# Films that contain gallium: calculated ionisation energy, minimum direct gap, mean nearest-neighbour distance and electron affinity

We calculated the ionisation energy, minimum direct gap, mean nearest-neighbour distance and electron affinity of 11 films that contain gallium with PBE as implemented in CP2K 2026.2, and the table that follows reports the values obtained.

| crystal | crystal structure | film | ionisation energy (eV) | minimum direct gap (eV) | mean nearest-neighbour distance (Å) | electron affinity (eV) |
|---|---|---|---|---|---|---|
| ScAlGa2O6(100) | – | 12 Å, Sc at the surface | 6.518 | 3.239 | 1.8756 | 3.3 |
| AlGaO3(100) | – | 12 Å, Al at the surface | 6.883 | 2.940 | 1.8626 | 3.9 |
| GaInN2(010) | Pmc2_1 | 5.9 Å | 5.138 | 0.941 | 1.9844 | 4.3 |
| YAl2GaO6(0001) | – | 9 Å, Y at the surface | 2.153 | 1.675 | 1.8986 | 0.7 |
| GaInSbAs(11-20) | R3m | 6.5 Å | 4.759 | 0.476 | 2.6186 | 4.5 |
| ScAlGaN3(010) | Imm2 | 6.6 Å | 4.572 | 1.888 | 2.0913 | 2.7 |
| Ga2O3(0001) | R-3c | 6.7 Å | 7.170 | 2.829 | 1.8948 | 4.4 |
| Sc2GaN3(010) | Immm | 6.7 Å | 4.130 | 1.155 | 2.1904 | 3.1 |
| GaInSbP(11-20) | R3m | 6.4 Å | 4.851 | 0.337 | 2.5459 | 4.6 |
| GaInAsP(11-20) | P3m1 | 8.1 Å | 5.140 | 1.302 | 2.4615 | 3.8 |
| AlGaAsN(11-20) | P3m1 | 5.3 Å | 5.025 | 1.155 | 2.0386 | 4.2 |

As a rule, though not without exceptions, the crystals with a larger mean nearest-neighbour distance are those with a smaller minimum direct gap. Not all crystals follow the trend, as GaInAsP(11-20) and GaInN2(010) show. The mean nearest-neighbour distance is larger for GaInAsP(11-20) (2.4615 Å versus 1.9844 Å), but the minimum direct gap of GaInAsP(11-20), 1.302 eV, is larger than that of GaInN2(010), 0.941 eV.

The calculated mean nearest-neighbour distance reaches its largest value for GaInSbAs(11-20), namely 2.6186 Å, and its smallest for AlGaO3(100), namely 1.8626 Å. A close match in mean nearest-neighbour distance between ScAlGa2O6(100) and YAl2GaO6(0001), 1.8756 Å compared with 1.8986 Å, does not carry over to the minimum direct gap, which is 3.239 eV for the former and 1.675 eV for the latter.